For 17 crystals that contain sulfur, the density, formation energy and volume per atom were calculated with rVV10 using the unnamed code, and the table gives the results.

| crystal | density (g/cm³) | formation energy (eV/atom) | volume per atom (Å³) |
|---|---|---|---|
| In4Te3S3 (C2/m) | 5.429 | -0.3701 | 28.7 |
| Th2SeS5 (Pm) | 5.437 | -1.6414 | 26.9 |
| GeSnSeS (Pmc2_1) | 4.912 | -0.4242 | 25.6 |
| Zr2Se3S (P-3m1) | 4.969 | -1.2479 | 25.1 |
| Hg2SeS (Amm2) | 8.558 | 0.0256 | 24.8 |
| Ti4Te3Se3S2 (P3m1) | 4.990 | -0.8873 | 24.3 |
| TiSn3Se3S5 (P3m1) | 4.636 | -0.6108 | 23.9 |
| Ge2SeS (Pm) | 4.545 | -0.3435 | 23.4 |
| Nb2Sn2TeSeS6 (P3m1) | 4.865 | -0.6471 | 23.4 |
| GaAsP2S6 (R3) | 2.850 | -0.2877 | 23.2 |
| W2Sn2TeSe3S4 (P3m1) | 6.614 | -0.2388 | 23.0 |
| Ge2SeS (Amm2) | 4.638 | -0.2996 | 22.9 |
| Sc2Ge2Se2S3 (P3m1) | 4.006 | -1.1555 | 22.5 |
| TiPtSe2S2 (C2/m) | 6.003 | -0.7385 | 21.4 |
| Re3WSe6S2 (P3m1) | 8.747 | -0.2192 | 20.3 |
| PtMoS4 (C2/m) | 5.977 | -0.4564 | 19.4 |
| ReW3TeS7 (P3m1) | 7.811 | -0.6762 | 19.3 |

At 0.0256 eV/atom, the formation energy of Hg2SeS is the highest in the set, and at -1.6414 eV/atom, that of Th2SeS5 is the lowest. Sorting by the formation energy leaves the density without a clear pattern.